The table lists the maximum zone-centre phonon frequencies without LO shift of 10 crystals of space group Immm that contain nitrogen, calculated with PBE in Quantum ESPRESSO. Mean atomic masses come from the chemical formulas, not from the calculations.

```
crystal,"max. phonon at Γ, no LO shift (cm⁻¹)",mean atomic mass (u)
Sc2BiN3,488.6,56.8
Y2InN3,495.8,55.8
Sc2InN3,528.8,41.1
YSc2N3,533.3,36.8
YSc2In2N5,572.4,47.8
Sc2GaN3,575.0,33.6
Sc2AlN3,607.5,26.5
Al2GaN3,630.9,27.6
Sc3Al2N5,720.3,25.9
Al2BN3,791.7,17.8
```

In this set, the maximum zone-centre phonon frequency without LO shift is highest for Al2BN3 (791.7 cm⁻¹) and lowest for Sc2BiN3 (488.6 cm⁻¹). Crystals with a higher maximum zone-centre phonon frequency without LO shift tend to have a lower mean atomic mass. Compare YSc2In2N5 and Sc2InN3: YSc2In2N5 has the higher maximum zone-centre phonon frequency without LO shift, 572.4 cm⁻¹ against 528.8 cm⁻¹, yet its mean atomic mass of 47.8 u is higher than the 41.1 u found for Sc2InN3. For the 4 crystals that contain aluminium, the mean maximum zone-centre phonon frequency without LO shift is 687.6 cm⁻¹, compared with 532.3 cm⁻¹ for all other entries.